The table lists the density of states near the Fermi level and formation energy of 9 crystals of space group P3m1, calculated with LDA in CP2K 2026.2.

```json
[
  {"crystal": "SiGeC", "DOS within 0.2 eV of the Fermi level (states/eV per atom)": 0.18, "formation energy (eV/atom)": 1.2264},
  {"crystal": "Ga3SbAs4", "DOS within 0.2 eV of the Fermi level (states/eV per atom)": 0.34, "formation energy (eV/atom)": -0.0880},
  {"crystal": "MgSiAs2", "DOS within 0.2 eV of the Fermi level (states/eV per atom)": 0.25, "formation energy (eV/atom)": -0.1060},
  {"crystal": "Al3Sb2N", "DOS within 0.2 eV of the Fermi level (states/eV per atom)": 0.24, "formation energy (eV/atom)": -0.1260},
  {"crystal": "MgSnAs2", "DOS within 0.2 eV of the Fermi level (states/eV per atom)": 0.09, "formation energy (eV/atom)": -0.2113},
  {"crystal": "GeSeS", "DOS within 0.2 eV of the Fermi level (states/eV per atom)": 0.21, "formation energy (eV/atom)": -0.2422},
  {"crystal": "HgPbTeS", "DOS within 0.2 eV of the Fermi level (states/eV per atom)": 0.04, "formation energy (eV/atom)": -0.2498},
  {"crystal": "CaZn2BiAs", "DOS within 0.2 eV of the Fermi level (states/eV per atom)": 0.07, "formation energy (eV/atom)": -0.4569},
  {"crystal": "Al4AsN3", "DOS within 0.2 eV of the Fermi level (states/eV per atom)": 0.14, "formation energy (eV/atom)": -1.1873}
]
```

Most crystals with a higher density of states near the Fermi level also show a higher formation energy. One exception is MgSiAs2 against SiGeC: MgSiAs2 has the higher density of states near the Fermi level (0.25 states/eV per atom against 0.18 states/eV per atom), yet its formation energy is lower (−0.1060 eV/atom against 1.2264 eV/atom). Of all entries, SiGeC has the highest formation energy (1.2264 eV/atom). The lowest belongs to Al4AsN3 (−1.1873 eV/atom). The 5 crystals that contain arsenic have a mean formation energy of −0.4099 eV/atom. The others average 0.1521 eV/atom.